# Germanium vacancies in crystals that contain germanium: calculated outward shift of the neighbours and maximum shift of a host atom

The table below collects the outward shift of the neighbours and maximum shift of a host atom of 13 germanium vacancies in crystals that contain germanium, all of which were calculated at the Tersoff level with LAMMPS.

```
crystal,crystal structure,defect,mean outward shift of neighbours (Å),max. shift of a host atom (Å)
Si3Ge7,R3m,"Ge vacancy (site 4 of 7), cell of 29 atoms",0.114,0.185
Si5Ge,C2/m,"Ge vacancy, cell of 35 atoms",0.188,0.233
SiGe2,Imm2,"Ge vacancy (next to 1 Ge and 3 Si), cell of 29 atoms",0.163,0.190
SiGe,Cm,"Ge vacancy (site 3 of 3), cell of 31 atoms",0.149,0.176
SiGe7,R3m,"Ge vacancy (site 1 of 3), +1.6% biaxial strain in the (111) plane, cell of 31 atoms",0.172,0.188
Si7Ge9,Pm,"Ge vacancy (site 5 of 9), cell of 31 atoms",0.086,0.114
SiGe3,P3m1,"Ge vacancy (site 2 of 9), cell of 47 atoms",0.114,0.248
SiGe5,C222_1,"Ge vacancy (site 2 of 4), cell of 23 atoms",0.110,0.178
Si3Ge13,Cm,"Ge vacancy (site 1 of 10), cell of 31 atoms",0.096,0.121
Si5Ge3,P3m1,"Ge vacancy (site 2 of 3), cell of 31 atoms",0.138,0.170
SiGe11,P3m1,"Ge vacancy (site 5 of 11), cell of 47 atoms",0.101,0.160
Ge,P6_3/mmc,"Ge vacancy (site 1 of 2), cell of 31 atoms",0.094,0.118
Si7Ge,I-42m,"Ge vacancy, cell of 31 atoms",0.191,0.191
```

The data suggest that the maximum shift of a host atom is generally larger in crystals whose outward shift of the neighbours is larger. A counterexample is provided by the Ge vacancy in SiGe7, whose outward shift of the neighbours is larger than that of the Ge vacancy in SiGe3 (0.172 Å against 0.114 Å) while its maximum shift of a host atom is smaller (0.188 Å against 0.248 Å). Likewise, the Ge vacancy in SiGe has a larger outward shift of the neighbours than the Ge vacancy in Si3Ge7, with 0.149 Å against 0.114 Å, but its maximum shift of a host atom of 0.176 Å is nonetheless smaller than that of the Ge vacancy in Si3Ge7, which is 0.185 Å. The largest maximum shift of a host atom in the set belongs to the Ge vacancy in SiGe3 (0.248 Å), and the smallest to the Ge vacancy in Si7Ge9 (0.114 Å).